For 11 crystals of four elements we calculated volume per atom, density and minimum direct gap with LAK, using VASP 6.6.1, and collected the results in the table. The column for mean atomic mass is taken from the formula, not from the calculations.

```
crystal,structure,volume per atom (Å³),density (g/cm³),mean atomic mass (u),minimum direct gap (eV)
ScAl2InO6,P-3m1,10.814,4.8,31,4.0
HfAl2PbO6,P4/mmm,10.259,8.7,54,3.6
CaHfAl2O6,P4/mmm,9.773,6.3,37,3.4
Sc2AlBiO6,R3,11.860,5.9,42,3.3
Ca2ZrPbO6,Fm-3m,14.641,5.4,47,3.3
ZrHfPb2O6,I4mm,14.805,8.7,78,3.3
Zr2HfTiO8,C2/m,12.380,6.0,45,3.0
MgGe2TeO6,Fm-3m,12.055,5.4,39,2.6
Y2AsPS8,I-4m2,24.773,3.0,45,1.2
Y2Sc2GaN5,I4/mmm,12.889,5.2,41,0.9
ZnCu2GeS4,I-42m,19.447,4.2,49,0.9
```

In most pairs, the crystal with the larger minimum direct gap has the smaller volume per atom. Compare Ca2ZrPbO6 with MgGe2TeO6. With 3.3 eV, Ca2ZrPbO6 has a larger minimum direct gap than MgGe2TeO6 (2.6 eV), and still its volume per atom of 14.641 Å³ is larger than that of MgGe2TeO6, which is 12.055 Å³. ScAl2InO6 and CaHfAl2O6 also go against the tendency. The minimum direct gap of ScAl2InO6 is larger, at 4.0 eV compared with 3.4 eV for CaHfAl2O6, but its volume per atom is larger, with 10.814 Å³ against 9.773 Å³. A mean minimum direct gap of 3.3 eV holds for the 8 crystals that contain oxygen, compared with 1.0 eV for the others.